The table lists lattice parameter a, formation energy and density for 8 crystals of space group Pmm2 that contain platinum. All values were calculated with r2SCAN in the unnamed code.

| crystal | a (Å) | formation energy (eV/atom) | density (g/cm³) |
|---|---|---|---|
| Ti2TaNi6Pt3 | 3.7645 | -0.5309 | 13.0 |
| PtIr2RuSi8 | 3.9492 | -0.4596 | 8.2 |
| Co2PtRuSi8 | 3.8050 | -0.3909 | 6.4 |
| Ti2TaCo6Pt3 | 3.6871 | -0.3631 | 13.3 |
| Ni2PtSi2Ge | 3.2662 | -0.3154 | 9.3 |
| Zn2Cd4PdPt | 3.0085 | -0.2226 | 10.6 |
| ZnCd2Pt | 2.9996 | -0.2146 | 11.7 |
| ZnCuAgPt | 2.7785 | -0.1348 | 12.4 |

At the top of the range in formation energy stands ZnCuAgPt with -0.1348 eV/atom. At the bottom stands Ti2TaNi6Pt3 with -0.5309 eV/atom. As a rule, the entries with a higher formation energy are those with a smaller lattice parameter a.

Compare PtIr2RuSi8 with Ti2TaNi6Pt3. PtIr2RuSi8 has the higher formation energy, -0.4596 eV/atom against -0.5309 eV/atom, and still its lattice parameter a of 3.9492 Å is larger than the 3.7645 Å of Ti2TaNi6Pt3. For the 3 entries that contain zinc, the mean formation energy comes to -0.1907 eV/atom, while the rest come to -0.4120 eV/atom.